This table holds calculated density and mean nearest-neighbour distance for 17 crystals of three elements. The method was LDA, and the program was VASP 6.6.1.

| crystal | structure | density (g/cm³) | mean nearest-neighbour distance (Å) |
|---|---|---|---|
| MgCdSe2 | P-4m2 | 4.6 | 2.561 |
| SiGe2Sn | P-4m2 | 5.0 | 2.462 |
| Al2InAs3 | I-4m2 | 4.5 | 2.475 |
| B2AsN | Pm | 4.6 | 1.671 |
| Sn4TeS7 | R3m | 4.8 | 2.591 |
| HfGa3Ni12 | P4/mmm | 10.3 | 2.462 |
| Mg4SiGe | P4/mmm | 2.7 | 2.717 |
| Mg2ZnO3 | P2_1/m | 4.9 | 2.080 |
| GaInAs2 | Pmn2_1 | 5.6 | 2.472 |
| Cd5Hg3Te8 | Pm | 6.8 | 2.784 |
| ZrNbO4 | P2_1 | 6.3 | 2.051 |
| ZrPtGe2 | Pmma | 10.7 | 2.637 |
| SiGeO4 | I4_1md | 5.4 | 1.782 |
| Al2NiAg | Heusler | 6.8 | 2.591 |
| SnPbBi2 | P-6m2 | 8.2 | 3.049 |
| TaNi6Si4 | P-6m2 | 8.5 | 2.263 |
| LaScO3 | Pnma | 6.0 | 2.129 |

The density is highest for ZrPtGe2 and lowest for Mg4SiGe. The two values are 10.7 g/cm³ and 2.7 g/cm³. No clear trend links the density to the mean nearest-neighbour distance here. The volumes here come from LDA. They are usually slightly smaller than measured, so the densities are slightly high.